Using the unnamed code at the r2SCAN level, I obtained the substitution energy and gap between filled and empty levels of 6 point defects in crystals that contain scandium, as listed below.

| crystal | crystal structure | defect | substitution energy (eV) | gap between filled and empty levels (eV) |
|---|---|---|---|---|
| ScAlGa2O6 | R3 | Ge-doped, cell of 40 atoms | 6.4 | 0.000 |
| Sc3Ga2InN6 | Cm | Zn-doped, cell of 24 atoms | 1.8 | 0.000 |
| BaScCuSe3 | Cmcm | I-doped, cell of 36 atoms | 1.7 | 0.000 |
| Sc3In2N5 | R-3m | Al-doped, cell of 30 atoms | -2.3 | 1.554 |
| ScSiSe3 | – | Ge-doped, sheet, cell of 40 atoms | 0.5 | 1.629 |
| ScN | zinc blende | Al-doped, cell of 32 atoms | 1.1 | 2.714 |

In most cases, the crystal with the larger gap between filled and empty levels has the lower substitution energy. The tendency does not hold for Al-doped ScN and Al-doped Sc3In2N5: although the gap between filled and empty levels of Al-doped ScN (2.714 eV) is larger than that of Al-doped Sc3In2N5 (1.554 eV), the substitution energy of Al-doped ScN (1.1 eV) is higher than that of Al-doped Sc3In2N5 (-2.3 eV). For these neutral defects, the energies assume that atoms are exchanged with the pure elements.